The table below collects the formation energy, density and volume per atom of 20 crystals of space group P2/m, all of which were calculated with MACE-MPA-0 in MACE.

```json
[
  {"crystal": "Y6ScBN8", "formation energy (eV/atom)": -1.209, "density (g/cm³)": 5.4, "volume per atom (Å³)": 13.595},
  {"crystal": "TaNb7N8", "formation energy (eV/atom)": -0.950, "density (g/cm³)": 8.8, "volume per atom (Å³)": 11.139},
  {"crystal": "MnFe2Ni", "formation energy (eV/atom)": 0.046, "density (g/cm³)": 8.2, "volume per atom (Å³)": 11.436},
  {"crystal": "Ti5Si3Ge2", "formation energy (eV/atom)": -0.482, "density (g/cm³)": 5.3, "volume per atom (Å³)": 14.818},
  {"crystal": "Co8PdRu", "formation energy (eV/atom)": 0.097, "density (g/cm³)": 9.6, "volume per atom (Å³)": 11.800},
  {"crystal": "TiNi2WSi4", "formation energy (eV/atom)": -0.353, "density (g/cm³)": 7.3, "volume per atom (Å³)": 13.155},
  {"crystal": "MgBe5B4O12", "formation energy (eV/atom)": -2.489, "density (g/cm³)": 3.0, "volume per atom (Å³)": 7.582},
  {"crystal": "CoCu", "formation energy (eV/atom)": 0.148, "density (g/cm³)": 8.9, "volume per atom (Å³)": 11.449},
  {"crystal": "Pb4TeSeSO", "formation energy (eV/atom)": -0.545, "density (g/cm³)": 7.9, "volume per atom (Å³)": 28.307},
  {"crystal": "Mg5ZnO6", "formation energy (eV/atom)": -2.603, "density (g/cm³)": 4.0, "volume per atom (Å³)": 9.723},
  {"crystal": "HfGe3O8", "formation energy (eV/atom)": -2.220, "density (g/cm³)": 7.0, "volume per atom (Å³)": 10.427},
  {"crystal": "Pb4Te2SeS", "formation energy (eV/atom)": -0.484, "density (g/cm³)": 7.7, "volume per atom (Å³)": 32.034},
  {"crystal": "ZrNb2Mo3C6", "formation energy (eV/atom)": -0.255, "density (g/cm³)": 7.9, "volume per atom (Å³)": 11.176},
  {"crystal": "TiCrN2", "formation energy (eV/atom)": -1.089, "density (g/cm³)": 6.0, "volume per atom (Å³)": 8.874},
  {"crystal": "La4S3O3", "formation energy (eV/atom)": -2.716, "density (g/cm³)": 5.3, "volume per atom (Å³)": 21.842},
  {"crystal": "Cr3CoAs4", "formation energy (eV/atom)": -0.164, "density (g/cm³)": 6.8, "volume per atom (Å³)": 15.708},
  {"crystal": "Cu5Pt", "formation energy (eV/atom)": -0.072, "density (g/cm³)": 11.1, "volume per atom (Å³)": 12.764},
  {"crystal": "FeCoSn2", "formation energy (eV/atom)": -0.050, "density (g/cm³)": 8.4, "volume per atom (Å³)": 17.406},
  {"crystal": "ZnFe6Si", "formation energy (eV/atom)": -0.007, "density (g/cm³)": 7.5, "volume per atom (Å³)": 11.937},
  {"crystal": "Ca4SnPbO8", "formation energy (eV/atom)": -2.467, "density (g/cm³)": 5.2, "volume per atom (Å³)": 13.927}
]
```

Within this set, CoCu has the highest formation energy, at 0.148 eV/atom, whereas La4S3O3 has the lowest formation energy, at −2.716 eV/atom. As a rough tendency, rather than a strict rule, the formation energy is higher for those crystals whose density is higher. TaNb7N8 runs against this tendency: its density of 8.8 g/cm³ is higher than that of Cr3CoAs4 (6.8 g/cm³), yet its formation energy, −0.950 eV/atom, is lower than the −0.164 eV/atom found for Cr3CoAs4. For the 6 crystals that contain oxygen, the formation energy averages −2.173 eV/atom, whereas for the remaining crystals it averages −0.345 eV/atom. Although the density of Ti5Si3Ge2 (5.3 g/cm³) is almost identical to that of Ca4SnPbO8 (5.2 g/cm³), the two differ markedly in formation energy, with −0.482 eV/atom against −2.467 eV/atom.